For 13 crystals that contain ruthenium, the maximum zone-centre phonon frequency without LO shift, formation energy and minimum optical phonon frequency were calculated with PBE using the unnamed plane-wave code. The results are collected in the following table.

| crystal | max. phonon at Γ, no LO shift (cm⁻¹) | formation energy (eV/atom) | min. optical phonon at Γ (cm⁻¹) |
|---|---|---|---|
| NiRu3 (Cmc2_1) | 257 | 0.09 | 130 |
| TaZn2Ru (Heusler) | 233 | 0.09 | 102 |
| Pt3Ru5 (Pmm2) | 216 | 0.05 | 69 |
| Ru6WMo (P-6m2) | 235 | -0.06 | 105 |
| Sc2Pd3Ru3C2 (P-4m2) | 604 | -0.27 | 67 |
| TiTaNb5Ru7 (Amm2) | 264 | -0.30 | -99 |
| Al3CoRu2 (Pmmm) | 376 | -0.63 | 82 |
| Al6CoNi3Ru2 (Cmmm) | 390 | -0.66 | 109 |
| TiNbAl2Ru4 (R-3m) | 310 | -0.70 | 140 |
| Lu2Ru3Si5 (Ibam) | 459 | -0.80 | -65 |
| Al6CoRh3Ru2 (Pmmm) | 381 | -0.88 | 87 |
| RuBiO3 (R3c) | 520 | -0.89 | 73 |
| La2AlRuO6 (P4/mmm) | 720 | -2.60 | -113 |

Crystals with a higher maximum zone-centre phonon frequency without LO shift tend to have a lower formation energy. The tendency does not hold for Sc2Pd3Ru3C2 and TiNbAl2Ru4. Although the maximum zone-centre phonon frequency without LO shift of Sc2Pd3Ru3C2 is higher (604 cm⁻¹, compared with 310 cm⁻¹), its formation energy of -0.27 eV/atom is higher than the -0.70 eV/atom of TiNbAl2Ru4. For the 5 entries that contain aluminium, the formation energy averages -1.09 eV/atom. The remaining entries average -0.26 eV/atom. Where a phonon frequency appears with a minus sign in the table, it represents an imaginary mode. The structure in question is therefore not stable in this arrangement.